### Calculated band gaps of crystals of two elements

Calculations with G0W0@r2SCAN in VASP gave the band gaps of 6 crystals of two elements. These values are collected in the table. The structures used here come from an earlier relaxation with HSE06. The mean atomic mass comes from the formula alone. No calculation is needed for it.

| crystal | band gap (eV) | mean atomic mass (u) |
|---|---|---|
| TiO2 (Pnma) | 4.121 | 26.6 |
| SnO2 (Pa-3) | 2.661 | 50.2 |
| GaP (zinc blende) | 2.270 | 50.3 |
| Zn3P2 (P4_2/nmc) | 0.989 | 51.6 |
| Cu3P (ReO3 type) | 0.827 | 55.4 |
| YN (rock salt) | 0.803 | 51.5 |

For TiO2, the band gap is 4.121 eV. No other crystal here reaches that. At the other end stands YN, with 0.803 eV. The mean atomic mass tends to fall as the band gap rises. It is mostly lower where the band gap is larger. Check Zn3P2 and YN for yourself. Zn3P2 has the larger band gap (0.989 eV, against 0.803 eV for YN), yet its mean atomic mass (51.6 u) is higher than that of YN (51.5 u). Split the table in two. The 3 crystals that contain phosphorus average 1.362 eV in band gap. The others average 2.528 eV.